# Crystals that contain potassium: elastic constant C11, maximum zone-centre phonon frequency without LO shift and mean nearest-neighbour distance

Below are 11 crystals that contain potassium, each with its elastic constant C11, maximum zone-centre phonon frequency without LO shift and mean nearest-neighbour distance as calculated with SevenNet-0 in SevenNet.

```
crystal             C11 (GPa)  max. phonon at Γ, no LO shift (cm⁻¹)  mean nearest-neighbour distance (Å)
K5NaTe3 (P-62m)          29.3                                189.89                               3.3083
K2IBr (P4/mmm)           32.9                                125.05                               3.5962
K2LiFeF6 (P-3m1)         44.4                                536.96                               2.1627
K2CoNiO4 (P-3m1)         59.2                                452.87                               2.1901
K2Li2Ta3NbO12 (R3)      101.0                                911.47                               2.0214
KMnCuN2 (P-4m2)         142.1                                449.71                               2.1001
KLaCd2O4 (P4/mmm)       149.1                                474.48                               2.3535
KNaNb2O6 (R3)           163.0                                876.61                               2.0441
KSrNb2O6 (P4/mmm)       276.3                                655.62                               2.1988
KHf2BiO6 (P4/mmm)       291.2                                742.54                               2.2212
K2NbVO6 (P4/mmm)        337.4                                789.18                               2.1121
```

The elastic constant C11 ranges from 29.3 GPa for K5NaTe3 up to 337.4 GPa for K2NbVO6. Crystals with a higher elastic constant C11 mostly have a higher maximum zone-centre phonon frequency without LO shift too. K2Li2Ta3NbO12 and KSrNb2O6 are one counterexample. The elastic constant C11 of KSrNb2O6 (276.3 GPa) is higher than that of K2Li2Ta3NbO12 (101.0 GPa), but the maximum zone-centre phonon frequency without LO shift of KSrNb2O6 (655.62 cm⁻¹) is lower than that of K2Li2Ta3NbO12 (911.47 cm⁻¹). Split the table: 7 crystals contain oxygen. Their mean elastic constant C11 is 196.7 GPa, against 62.2 GPa for the rest.